### Calculated work function and mean nearest-neighbour distance for films that contain selenium

Here are calculated values for 9 films that contain selenium, covering work function and mean nearest-neighbour distance, obtained with PBE using Quantum ESPRESSO.

| crystal | crystal structure | film | work function (eV) | mean nearest-neighbour distance (Å) |
|---|---|---|---|---|
| Sc3PSe2(110) | – | 12 Å, P at the surface | 3.717 | 2.64 |
| Bi2SeO2(100) | I4/mmm | 5.9 Å | 4.251 | 2.42 |
| PbSe(110) | rock salt | 6.6 Å | 4.389 | 3.02 |
| HfSiSe(100) | P4/nmm | 8.9 Å | 4.581 | 2.62 |
| Pd2TeSe(11-20) | P-6m2 | 8.1 Å | 4.896 | 2.63 |
| Ge3Se2O4(001) | – | 9 Å, Se at the surface | 4.976 | 1.97 |
| Co2SeC(100) | Pmn2_1 | 5.6 Å | 4.993 | 1.89 |
| Ni2SeS(11-20) | P-6m2 | 5.4 Å | 5.009 | 2.29 |
| Si3Sn3Se2O10(010) | – | 10 Å, Se at the surface | 5.199 | 1.91 |

As a rough rule in this table, the work function is smaller for crystals whose mean nearest-neighbour distance is larger, although not every pair follows it. This does not hold for Pd2TeSe(11-20) and Bi2SeO2(100): the mean nearest-neighbour distance of Pd2TeSe(11-20) is larger (2.63 Å compared with 2.42 Å), but its work function is larger, 4.896 eV against 4.251 eV. For Sc3PSe2(110) and Pd2TeSe(11-20) the mean nearest-neighbour distance is practically the same (2.64 Å and 2.63 Å), whereas the work function comes out at 3.717 eV and 4.896 eV respectively. Of all the entries, Si3Sn3Se2O10(010) shows the largest work function (5.199 eV) and Sc3PSe2(110) the smallest (3.717 eV).